The table holds Fermi velocity and density of states near the Fermi level for 10 crystals of space group Fm-3m. The values come from r2SCAN calculations run in GPAW. Before these calculations, each structure was relaxed with PBEsol. No calculation lies behind the mean atomic mass. The formula fixes it.

```
crystal  mean atomic mass (u)  mean Fermi velocity (×10⁵ m/s)  DOS within 0.2 eV of the Fermi level (states/eV per atom)
Cs3Rb                     121                           4.707                                                       0.99
Ru3Si                      83                           2.805                                                       0.92
GaFe3                      59                           3.047                                                       0.91
Fe3Pb                      94                           3.125                                                       0.91
Fe3Si                      49                           4.243                                                       0.67
Ni3Si                      51                           4.771                                                       0.64
Mn3Si                      48                           3.021                                                       0.43
Li3Ag                      32                           8.234                                                       0.34
Cu3Bi                     100                           7.698                                                       0.31
Cu3Si                      55                          11.498                                                       0.21
```

The highest Fermi velocity in the table belongs to Cu3Si (11.498 ×10⁵ m/s), the lowest to Ru3Si (2.805 ×10⁵ m/s). The tendency is clear but not strict: a higher Fermi velocity usually means a lower density of states near the Fermi level. An exception: Cs3Rb, with Fermi velocity 4.707 ×10⁵ m/s, has a density of states near the Fermi level of 0.99 states/eV per atom, while Mn3Si, with Fermi velocity 3.021 ×10⁵ m/s, has 0.43 states/eV per atom. So Cs3Rb has the higher Fermi velocity, but its density of states near the Fermi level is higher. Mean Fermi velocity: 3.472 ×10⁵ m/s for the 3 crystals that contain iron, 6.105 ×10⁵ m/s for the rest.